Crystals that contain oxygen compared by longitudinal speed of sound and bulk modulus

For 12 crystals that contain oxygen, we calculated the longitudinal speed of sound and bulk modulus with MACE-MPA-0 in MACE, and the results are listed in the table.

| crystal | structure | longitudinal speed of sound (km/s) | bulk modulus (GPa) |
|---|---|---|---|
| NaScZr2O6 | Fm-3m | 7.878 | 157.33 |
| LaAl2GaO6 | R3 | 7.187 | 180.81 |
| Ti2TaNbO8 | Pmmm | 7.130 | 198.63 |
| BaZrAl2O6 | P2_1/c | 6.681 | 114.10 |
| TaAlO4 | I-4m2 | 6.532 | 175.47 |
| LiSn2BiO6 | P4/mmm | 5.930 | 149.87 |
| Ca2CrMoO8 | I-4m2 | 5.547 | 68.97 |
| La3Lu4YO12 | Pm | 5.393 | 143.59 |
| Ca3ZnO | Pm-3m | 5.234 | 44.58 |
| MgZn4Cd3O8 | Pm | 5.108 | 107.17 |
| TlBO3 | R-3c | 4.700 | 106.48 |
| SiSn6O8 | F-43m | 2.808 | 25.16 |

On the whole, bulk modulus and longitudinal speed of sound move in the same direction here. Crystals with a higher bulk modulus mostly show a higher longitudinal speed of sound. A counterexample is Ti2TaNbO8, which has a higher bulk modulus than NaScZr2O6 (198.63 GPa against 157.33 GPa) and still a longitudinal speed of sound that is lower (7.130 km/s against 7.878 km/s). If we split the table, the 3 crystals that contain aluminium average 6.800 km/s in longitudinal speed of sound, and the rest average 5.525 km/s.